Values of transverse speed of sound, Poisson's ratio and density for crystals that contain sulfur

The table lists transverse speed of sound, Poisson's ratio and density for 12 crystals that contain sulfur. All values were calculated with PET-OMat-S in UPET. These calculations do not tell whether each crystal can be made. Some of them exist only on paper.

```
crystal      structure  transverse speed of sound (km/s)  Poisson's ratio  density (g/cm³)
Pb4TeSeS2         P2/m                               1.7             0.29             7.66
SnPb3S4           Cmmm                               2.0             0.28             6.80
CdHgTeS            R3m                               1.3             0.38             6.24
Zn3Hg2Se3S2        R3m                               1.9             0.32             5.99
Sn3Se2S           Immm                               2.0             0.30             5.63
Zn3Cd2Te2S3        R3m                               2.0             0.32             4.90
ZnCdSeS           Pmm2                               2.2             0.32             4.84
Li2In2SeS3          C2                               2.1             0.30             3.59
NiHS2             Cmcm                               2.7             0.35             3.59
Rb2Li2SeS       P2_1/m                               2.1             0.23             3.19
LiAlS2             R3m                               3.1             0.28             2.02
NaLi5S3           Imm2                               3.3             0.28             1.68
```

The transverse speed of sound is highest for NaLi5S3 (3.3 km/s) and lowest for CdHgTeS (1.3 km/s). Most pairs of crystals follow one pattern. The one with the higher transverse speed of sound has the lower density. Compare SnPb3S4 and Zn3Hg2Se3S2. The transverse speed of sound is higher for SnPb3S4 (2.0 km/s) than for Zn3Hg2Se3S2 (1.9 km/s). The density is higher for SnPb3S4 (6.80 g/cm³) than for Zn3Hg2Se3S2 (5.99 g/cm³). Crystals that contain tellurium, 3 of them, have a mean transverse speed of sound of 1.7 km/s. The remaining ones have a mean of 2.4 km/s.